### Films with (110) faces compared by surface energy and mean nearest-neighbour distance

MACE calculations with MACE-MPA-0 give the surface energy and mean nearest-neighbour distance of the 8 films with (110) faces listed here.

```
crystal       crystal structure    film  surface energy (J/m²)  mean nearest-neighbour distance (Å)
In(110)                     bcc  10.7 Å                    0.3                               3.2544
Ag5Au4(110)              I4/mmm  12.2 Å                    0.8                               2.9179
MgSe(110)           zinc blende  10.5 Å                    0.5                               2.5476
Al2CoRu(110)             P4/mmm   8.2 Å                    2.1                               2.4891
AlCoAg(110)                I4mm  10.2 Å                    1.4                               2.4711
CoNiPd(110)                I4mm   3.7 Å                    1.8                               2.3855
ZrN(110)              rock salt   9.7 Å                    2.4                               2.2265
Sr2SnO4(110)               Cmce  10.4 Å                    1.1                               2.1647
```

The mean nearest-neighbour distance is largest for In(110), at 3.2544 Å, and smallest for Sr2SnO4(110), at 2.1647 Å. Surface energy and mean nearest-neighbour distance tend to move in opposite directions across the table. Compared with Sr2SnO4(110), Al2CoRu(110) has a higher surface energy, 2.1 J/m² against 1.1 J/m², but a larger mean nearest-neighbour distance, 2.4891 Å against 2.1647 Å.